**Crystals of the WC type that contain silver, computed lattice parameter c and c-axis phonon-limited resistivity at 300 K**

Calculated values of lattice parameter c and c-axis phonon-limited resistivity at 300 K for 6 crystals of the WC type that contain silver follow. Method: PBEsol. Program: unnamed code.

```
crystal  c (Å)  c-axis phonon-limited resistivity at 300 K (μΩ cm)
InAg      4.53                                                  11
AgPd      4.62                                                   3
GaAg      4.35                                                   9
AgPt      4.73                                                   5
LiAg      4.41                                                   8
CuAg      4.34                                                   3
```

The largest lattice parameter c belongs to AgPt, at 4.73 Å. The smallest lattice parameter c belongs to CuAg, at 4.34 Å. No trend links the c-axis phonon-limited resistivity at 300 K to the lattice parameter c among the listed crystals.